# Mean nearest-neighbour distance, density and density of states near the Fermi level of crystals that contain palladium

The rows hold 12 crystals that contain palladium. Their mean nearest-neighbour distance, density and density of states near the Fermi level are calculated values, obtained with PBE in VASP. Mean atomic masses follow from the formulas. They are not results of the calculations. With PBE, expect volumes a little above measured values and densities a little below. These calculations do not show whether all of these crystals can be made. Some exist only on paper.

| crystal | mean atomic mass (u) | mean nearest-neighbour distance (Å) | density (g/cm³) | DOS within 0.2 eV of the Fermi level (states/eV per atom) |
|---|---|---|---|---|
| K2PdF4 (I4/mmm) | 37.2 | 2.269 | 3.457 | 0.24 |
| Mg4ZnPd (C2/m) | 44.8 | 2.770 | 3.983 | 0.28 |
| Pd4Si3Ge (R3) | 72.8 | 2.571 | 8.076 | 0.30 |
| Fe2Co2NiPd3 (P2/m) | 75.9 | 2.577 | 9.687 | 0.91 |
| MnPd (NiAs type) | 80.7 | 2.706 | 8.750 | 0.67 |
| Ti2Pd3 (Cmcm) | 83.0 | 2.645 | 8.770 | 0.84 |
| AlPd3 (Cu3Au type) | 86.6 | 2.760 | 9.665 | 0.80 |
| SrPd2As2 (P4/mmm) | 90.1 | 2.737 | 7.211 | 0.41 |
| Sc2PdPt (Heusler) | 97.9 | 2.864 | 8.981 | 0.68 |
| PdPtSiGe (P2_1/m) | 100.6 | 2.468 | 10.430 | 0.29 |
| BaPd2SbP (P4mm) | 100.6 | 2.708 | 7.005 | 0.36 |
| PdPt2 (CdI2 type) | 165.5 | 2.790 | 17.771 | 1.90 |

Sort the rows by density of states near the Fermi level, and the density mostly rises along with it. MnPd breaks the tendency. With 0.67 states/eV per atom, its density of states near the Fermi level is higher than the 0.29 states/eV per atom of PdPtSiGe. Its density of 8.750 g/cm³ is lower than the 10.430 g/cm³ of PdPtSiGe. The highest density belongs to PdPt2 (17.771 g/cm³), and the lowest density to K2PdF4 (3.457 g/cm³). Averaged over the 3 crystals that contain platinum, the density is 12.394 g/cm³. Over all other crystals it is 7.400 g/cm³.